## Maximum zone-centre phonon frequency without LO shift and Debye temperature for a set of crystals that contain lithium

For this report I calculated the maximum zone-centre phonon frequency without LO shift and Debye temperature of 12 crystals that contain lithium, using PET-OMat-S+D3(BJ) in UPET 0.3.1, and the results are gathered in the table below.

| crystal | structure | max. phonon at Γ, no LO shift (cm⁻¹) | elastic Debye temperature (K) |
|---|---|---|---|
| CaLiH3 | cubic perovskite | 1314.6 | 896.55 |
| LiMg6InO8 | P4/mmm | 663.0 | 766.44 |
| Li2TiWO6 | R3 | 883.1 | 575.28 |
| Li2WSnO6 | R3 | 844.4 | 541.87 |
| LiBS2 | I-42d | 697.3 | 540.50 |
| Li2HCl | R-3m | 800.2 | 535.69 |
| Li3NbO4 | Pnma | 848.9 | 415.63 |
| CaLiSb | P4/nmm | 396.5 | 318.55 |
| LiGa2AgS4 | I-42m | 430.5 | 293.68 |
| LiInS2 | I-42d | 401.9 | 261.39 |
| NaLi5Bi2 | P3m1 | 382.6 | 250.14 |
| LiInTe2 | R3m | 386.6 | 146.14 |

The data suggest that the Debye temperature tends to increase with the maximum zone-centre phonon frequency without LO shift, even if not every crystal follows this. Li3NbO4 goes against this. Its maximum zone-centre phonon frequency without LO shift is higher than that of LiMg6InO8 (848.9 cm⁻¹ against 663.0 cm⁻¹), yet its Debye temperature is lower (415.63 K against 766.44 K). The Debye temperature is highest for CaLiH3, at 896.55 K, and lowest for LiInTe2, at 146.14 K.